Results for crystals that contain tellurium: Debye temperature, longitudinal speed of sound and bulk modulus

The following table holds results for 10 crystals that contain tellurium, namely their Debye temperature, longitudinal speed of sound and bulk modulus. These were computed with HSE06 in the unnamed plane-wave code.

| crystal | structure | elastic Debye temperature (K) | longitudinal speed of sound (km/s) | bulk modulus (GPa) |
|---|---|---|---|---|
| NaZn2AlTe4 | I-42m | 185 | 3.5 | 38 |
| Mg2Cd3Te5 | I-4m2 | 174 | 3.4 | 38 |
| CdTe | R3m | 164 | 3.2 | 39 |
| Zn2AlAgTe4 | I-42m | 212 | 3.7 | 47 |
| Zn2AlAuTe4 | I-42m | 210 | 3.7 | 51 |
| BeCu3Te4 | P-43m | 163 | 3.5 | 57 |
| Zn3Be3Te4Se2 | P1 | 291 | 4.4 | 58 |
| Zn3Be3TeSe5 | Cm | 326 | 4.8 | 66 |
| Zr2TeSe | Amm2 | 365 | 5.3 | 114 |
| TeSeO6 | R-3 | 724 | 7.3 | 136 |

If only the 4 crystals that contain selenium are considered, the mean bulk modulus is 94 GPa. The remaining crystals give a mean of 45 GPa. As a general tendency, the bulk modulus and the longitudinal speed of sound rise together: crystals whose bulk modulus is higher usually have a higher longitudinal speed of sound. This does not hold for BeCu3Te4 and Zn2AlAgTe4. Although BeCu3Te4 has the higher bulk modulus of the two (57 GPa against 47 GPa), its longitudinal speed of sound is lower, at 3.5 km/s against 3.7 km/s.

Not every crystal considered here is necessarily one that can be made, and calculations like these do not settle the question. Some exist only on paper.